### Point defects in crystals that contain platinum compared by defect formation energy and density of states near the Fermi level

Calculations with r2SCAN in the unnamed code supplied the defect formation energy and density of states near the Fermi level shown for the 12 point defects in crystals that contain platinum in this table.

| crystal | crystal structure | defect | defect formation energy (eV) | DOS within 0.4 eV of the Fermi level (states/eV per atom) |
|---|---|---|---|---|
| MnPt8 | I4/mmm | Mn-on-Pt antisite (next to 2 Mn and 10 Pt), cell of 27 atoms | 0.5 | 0.915 |
| YGa3Pt | I-4m2 | Pt-on-Ga antisite (5-fold site), cell of 25 atoms | -0.4 | 0.403 |
| PtRu3 | Imm2 | Ru vacancy (next to 3 Pt and 9 Ru), cell of 35 atoms | 1.7 | 1.062 |
| Pt2SiGe | P2_1/m | N interstitial, cell of 33 atoms | 1.9 | 0.239 |
| NbPt8 | I4/mmm | Pt vacancy (next to 1 Nb and 11 Pt), cell of 26 atoms | 1.4 | 0.748 |
| PdPt2 | I4/mmm | Pd vacancy, cell of 26 atoms | 1.1 | 1.412 |
| NiPtSi2 | Pm | Ni vacancy (site 2 of 3), cell of 23 atoms | 1.7 | 0.290 |
| GaPt5P | P4/mmm | Pt interstitial, cell of 29 atoms | 3.0 | 0.316 |
| La8Pt5Ir | I-4 | La vacancy (next to 3 Pt), cell of 27 atoms | 2.1 | 0.736 |
| NiPt3Si4 | Pm | Ni interstitial, cell of 33 atoms | 0.3 | 0.256 |
| Pd5PtSi3 | Amm2 | Pd vacancy (site 1 of 3), cell of 35 atoms | 1.5 | 0.219 |
| BaPtP | P2_13 | Pt vacancy, cell of 23 atoms | 1.9 | 0.374 |

No consistent pattern links the density of states near the Fermi level to the defect formation energy among these crystals. The defect formation energy ranges from -0.4 eV for the Pt-on-Ga antisite in YGa3Pt to 3.0 eV for the Pt interstitial in GaPt5P.

The energies listed are for neutral defects, with atoms exchanged against the pure elements.